# Density, lattice parameter a and band gap of crystals of space group Pn-3m that contain oxygen

The table below lists the density, lattice parameter a and band gap of 7 crystals of space group Pn-3m that contain oxygen, all calculated with r2SCAN+D3(BJ) in VASP.

| crystal | density (g/cm³) | a (Å) | band gap (eV) |
|---|---|---|---|
| Li2O | 1.417 | 4.12 | 3.304 |
| Cu2O | 6.241 | 4.24 | 0.801 |
| Li2O3 | 2.411 | 4.40 | 0.000 |
| Cu2O3 | 5.858 | 4.63 | 0.000 |
| Ag2O | 7.280 | 4.73 | 0.263 |
| Ag2O3 | 6.988 | 5.00 | 0.000 |
| In2O | 6.490 | 5.01 | 0.000 |

Of all entries, Ag2O has the highest density at 7.280 g/cm³, and Li2O has the lowest density at 1.417 g/cm³. Crystals with a larger lattice parameter a tend to have a higher density as well, though there are exceptions. Exceptions exist. Take In2O: its lattice parameter a, 5.01 Å, is larger than that of Ag2O, 4.73 Å. Yet its density, 6.490 g/cm³, is lower than that of Ag2O, 7.280 g/cm³.